# Calculated outward shift of the neighbours, defect formation energy and maximum shift of a host atom for magnesium vacancies in crystals that contain silicon

This table covers outward shift of the neighbours, defect formation energy and maximum shift of a host atom for 10 magnesium vacancies in crystals that contain silicon. The numbers come from calculations. They were run in MACE with MACE-MPA-0.

\begin{tabular}{lrrrrr}
\hline
crystal & crystal structure & defect & mean outward shift of neighbours (Å) & defect formation energy (eV) & max. shift of a host atom (Å) \\
\hline
MgCdSiSnO6 & R3 & Mg vacancy, cell of 69 atoms & 0.138 & 6.15 & 0.248 \\
Mg4SiGeO8 & P3m1 & Mg vacancy (site 2 of 2), cell of 27 atoms & 0.076 & 9.20 & 0.077 \\
MgSiO3 & Pnma & Mg vacancy, cell of 39 atoms & 0.066 & 7.12 & 0.084 \\
Mg2Si & antifluorite & Mg vacancy, cell of 23 atoms & 0.053 & 1.12 & 0.152 \\
MgSiN2 & I-42d & Mg vacancy, cell of 31 atoms & 0.048 & 5.32 & 0.224 \\
Mg4Si3SnN8 & P-4 & Mg vacancy (site 3 of 3), cell of 31 atoms & 0.024 & 5.12 & 0.274 \\
MgSi2 & R-3m & Mg vacancy, cell of 47 atoms & -0.016 & 0.66 & 0.147 \\
Mg14SiBi & Amm2 & Mg vacancy (site 5 of 7), cell of 31 atoms & -0.040 & 0.55 & 0.705 \\
Mg2PtSi & P6\_3/mmc & Mg vacancy, cell of 31 atoms & -0.179 & -0.06 & 0.575 \\
MgSiAs2 & I-42d & Mg vacancy, cell of 31 atoms & -0.282 & 2.30 & 0.322 \\
\hline
\end{tabular}

A larger outward shift of the neighbours mostly goes with a smaller maximum shift of a host atom. The link is not strict. The Mg vacancy in MgCdSiSnO6 and the Mg vacancy in MgSi2 break this trend. The Mg vacancy in MgCdSiSnO6 has the larger outward shift of the neighbours of the two, 0.138 Å against -0.016 Å. Yet its maximum shift of a host atom is larger: 0.248 Å against 0.147 Å. The top value of the maximum shift of a host atom belongs to the Mg vacancy in Mg14SiBi: 0.705 Å. The bottom value belongs to the Mg vacancy in Mg4SiGeO8: 0.077 Å.

The defect energies are for neutral defects. The reference for exchanged atoms is the pure elements.